Below are 17 point defects in crystals that contain tin with their change in volume per atom and distance to the site's neighbours, each calculated in VASP using r2SCAN+rVV10.

| crystal | crystal structure | defect | change in volume (%) | mean distance to neighbours (Å) |
|---|---|---|---|---|
| CuSn3O4 | P4mm | 16.7% Al | -0.578 | 1.8427 |
| HfSnO4 | I4_1md | 12.5% N | 2.145 | 2.1381 |
| WSnSe2S2 | P3m1 | Mo-doped, cell of 24 atoms | 0.015 | 2.5324 |
| HfSn3Se8 | R-3m | P-doped, cell of 24 atoms | -0.859 | 2.5827 |
| SnS2 | CdI2 type | 11.1% Li | -5.530 | 2.6040 |
| Si3Ge4Sn | P-43m | Sb-doped, cell of 32 atoms | -0.130 | 2.6178 |
| SnSe2 | CdI2 type | Zn-doped, cell of 27 atoms | -4.029 | 2.6618 |
| TiSn2S6 | C2/m | Bi-doped, cell of 27 atoms | 1.117 | 2.6867 |
| GeSn | P3m1 | Pb-doped, cell of 24 atoms | 2.513 | 2.8217 |
| HfPtSn2S8 | P3m1 | Br-doped, cell of 36 atoms | 1.222 | 2.8532 |
| GeSnSe2 | Pmn2_1 | 25% Bi | -0.778 | 2.8685 |
| Ge3SnTeSe3 | Pm | 16.7% Sb | 0.971 | 2.8889 |
| GeSnTeS | R3m | In-doped, cell of 28 atoms | 0.507 | 2.9368 |
| Sn2Sb2Te5 | R3m | 25% Mg | -2.719 | 2.9676 |
| Sn3SeS5 | P3m1 | 20% Sb | 4.959 | 3.0355 |
| SnCl2 | Pnma | 25% Bi | 3.963 | 3.0494 |
| SnPbTe2 | Amm2 | Sb-doped, cell of 24 atoms | -1.204 | 3.0871 |

Of all entries, Sn3SeS5 with 20% Sb has the largest change in volume per atom, 4.959 %, and SnS2 with 11.1% Li the smallest, -5.530 %. The distance to the site's neighbours and the change in volume per atom show no clear relation here. Compare Zn-doped SnSe2 and Bi-doped TiSn2S6. Their distances to the site's neighbours nearly match at 2.6618 Å and 2.6867 Å, while their changes in volume per atom stand clearly apart at -4.029 % and 1.117 %.